The rows hold 12 crystals of space group P1. Their band gap, density and effective electron mass are calculated values, obtained with r2SCAN in VASP 6.6.1.

```
crystal        band gap (eV)  density (g/cm³)  electron mass (mₑ)
Si3SnSe7S               2.27            3.966               1.260
Si2Sn2Se7S              2.02            4.189               0.851
Rb3KSn2I12              1.01            4.300               0.607
ZnAg2HgAs2S6            1.77            5.208               0.572
Al3GaTe2Se2S2           2.20            3.817               0.400
CdSiGeSnO7              3.04            5.363               0.323
Na4Mg2SeS3              3.15            2.069               0.305
Cu4SiGeS6               0.79            4.245               0.228
MgZnCd2O4               0.96            5.641               0.190
MgZn3Cd4O8              0.66            5.941               0.137
MgZnCd2Se4              1.56            4.920               0.131
Zn3Cd3Te4SeS            0.74            5.505               0.117
```

No crystal in the table exceeds MgZn3Cd4O8 in density, at 5.941 g/cm³. None falls below Na4Mg2SeS3, at 2.069 g/cm³. Sort the rows by density, and the band gap mostly falls. CdSiGeSnO7 breaks the tendency. With 5.363 g/cm³, its density is higher than the 4.245 g/cm³ of Cu4SiGeS6. Its band gap of 3.04 eV is larger than the 0.79 eV of Cu4SiGeS6. The 5 crystals that contain cadmium have a mean density of 5.474 g/cm³. The others average 3.971 g/cm³.

A calculation like this says nothing about synthesis. Some of these crystals exist only on paper.